## Density and maximum zone-centre phonon frequency without LO shift across crystals of four elements

We calculate the density and maximum zone-centre phonon frequency without LO shift of 9 crystals of four elements with MACE-MPA-0, running MACE, and collect the results in this table.

```
crystal	density (g/cm³)	max. phonon at Γ, no LO shift (cm⁻¹)
Ti2SnPbO6 (Fm-3m)	6.935	770
InNi3CuAg (P3m1)	9.297	214
ZrSi2GeO8 (I-4)	4.868	896
FeRuBi2O6 (Cm)	8.208	549
MnMoCS (P-6m2)	6.700	372
CoCuIr4O8 (F-43m)	10.309	483
Al2B2PN3 (Amm2)	3.127	742
Zn2GePbO6 (R3)	7.392	591
MnFeNi3Pd3 (Amm2)	9.475	235
```

The data show a tendency for the density to fall as the maximum zone-centre phonon frequency without LO shift rises, so crystals with a higher maximum zone-centre phonon frequency without LO shift mostly show a lower density. The tendency does not hold for FeRuBi2O6 and MnMoCS. Although FeRuBi2O6 has a higher maximum zone-centre phonon frequency without LO shift (549 cm⁻¹, against 372 cm⁻¹ for MnMoCS), its density of 8.208 g/cm³ is higher than the 6.700 g/cm³ of MnMoCS. ZrSi2GeO8 has the highest maximum zone-centre phonon frequency without LO shift in the table, at 896 cm⁻¹, and InNi3CuAg has the lowest, at 214 cm⁻¹.